The following table contains calculated values of work function and density of states near the Fermi level for 15 films that contain aluminium. The calculations were carried out in VASP with r2SCAN. Before these calculations, the crystal structures had been relaxed with PBEsol.

```
crystal            crystal structure                     film  work function (eV)  DOS within 0.2 eV of the Fermi level (states/eV per atom)
TiAl(11-20)                  WC type                    8.5 Å                 3.4                                                        0.8
YAlSi(100)                      Cmcm                    4.0 Å                 3.5                                                        0.5
La5Al3In2Ge5(110)                  –   8 Å, In at the surface                 3.7                                                        0.5
Ti3Al2Ga(100)                      –   8 Å, Al at the surface                 4.0                                                        1.1
Al5Co(001)                      P2/m                   13.0 Å                 4.1                                                        0.5
Ti3AlGaSn(100)                     –   8 Å, Sn at the surface                 4.1                                                        0.8
AlCu(11-20)                        –   8 Å, Al at the surface                 4.2                                                        0.3
MgAl2Cu(001)                    Cmcm                   10.7 Å                 4.3                                                        0.4
Al4CuPt(101)                  P4/mmm                    6.7 Å                 4.3                                                        0.3
TiAl3(111)                         –   9 Å, Al at the surface                 4.4                                                        0.4
AlNiCu2(11-20)                  R-3m                    7.8 Å                 4.5                                                        0.6
Al4CuRh(001)                       –  13 Å, Rh at the surface                 4.5                                                        0.4
MnAl2FeGe2(100)                    –   8 Å, Fe at the surface                 4.6                                                        0.5
AlFe3Co2(110)                 P4/mmm                    3.9 Å                 4.7                                                        0.6
Al5Ni4Pt(110)                 P4/mmm                    4.1 Å                 4.9                                                        0.7
```

The largest work function in the table is found for Al5Ni4Pt(110) (4.9 eV), and the smallest work function for TiAl(11-20) (3.4 eV). If the density of states near the Fermi level and the work function of the crystals are compared, no clear pattern is found.